Point defects in crystals that contain tantalum: change in volume per atom, distance to the site's neighbours and maximum gap near the Fermi level

Below are 9 point defects in crystals that contain tantalum with their change in volume per atom, distance to the site's neighbours and maximum gap near the Fermi level, calculated with r2SCAN using the unnamed plane-wave code.

\begin{tabular}{lrrrrr}
\hline
crystal & crystal structure & defect & change in volume (\%) & mean distance to neighbours (Å) & max. gap near the Fermi level (eV) \\
\hline
TaNb2VO10 & Amm2 & 25\% Ti & 0.740 & 1.89 & 1.555 \\
YTaO4 & C2/c & Nb-doped, cell of 24 atoms & 0.071 & 1.89 & 4.254 \\
MgTaNbO6 & P-42\_1m & W-doped, cell of 36 atoms & -0.163 & 1.94 & 2.480 \\
Ta3NbN4O4 & Cm & Ti-doped, cell of 48 atoms & -0.454 & 2.03 & 2.120 \\
KTaO3 & cubic perovskite & 8.33\% N & 1.201 & 2.03 & 1.577 \\
MgTa2O6 & P4\_2/mnm & Zr-doped, cell of 36 atoms & 1.397 & 2.08 & 3.578 \\
TaNO & C2/m & Bi-doped, cell of 48 atoms & 1.335 & 2.19 & 1.646 \\
TaNb2N3 & Cm & 25\% W & -0.530 & 2.20 & 0.611 \\
TaRuSb & half-Heusler & Ir-doped, cell of 24 atoms & 0.308 & 2.69 & 0.855 \\
\hline
\end{tabular}

The maximum gap near the Fermi level and the change in volume per atom show no clear relation in this table. In the table, 4 crystals contain niobium. Their mean change in volume per atom is −0.102 %, compared with 0.862 % for the rest.